Below are 10 crystals that contain potassium. Their Young's modulus, volume per atom, effective electron mass and bulk modulus come from calculations with PBE in the unnamed code.

| crystal | structure | Young's modulus (GPa) | volume per atom (Å³) | electron mass (mₑ) | bulk modulus (GPa) |
|---|---|---|---|---|---|
| K2TaSbO6 | P4/mmm | 283.53 | 13.0 | 0.216 | 163.6 |
| CsRb3K2Br6 | Cmmm | 16.00 | 36.7 | 0.337 | 13.9 |
| K2TaAsO6 | Fm-3m | 310.07 | 11.8 | 0.356 | 173.4 |
| K3IBr2 | P-3m1 | 17.28 | 40.4 | 0.379 | 12.4 |
| K3Na2Br5 | I4/mmm | 21.10 | 34.0 | 0.379 | 14.9 |
| Rb3KHg2O4 | Amm2 | 30.52 | 25.1 | 0.736 | 24.0 |
| CsKPtBr3Cl3 | R3m | 11.63 | 33.3 | 0.755 | 8.4 |
| KZr2BiO6 | C2/m | 87.11 | 18.7 | 1.327 | 76.0 |
| KHf2BiO6 | C2/m | 90.48 | 18.6 | 1.376 | 80.0 |
| K2TiAs2 | Ibam | 23.59 | 32.1 | 1.795 | 21.6 |

The largest effective electron mass belongs to K2TiAs2, with 1.795 mₑ. The smallest effective electron mass belongs to K2TaSbO6, with 0.216 mₑ. For these crystals, the bulk modulus does not follow the effective electron mass in any clear way. We split the table into two groups. The 4 crystals that contain bromine have a mean effective electron mass of 0.463 mₑ. The others average 0.968 mₑ.

Densities from PBE are usually slightly too low. This is because its volumes are slightly larger than measured.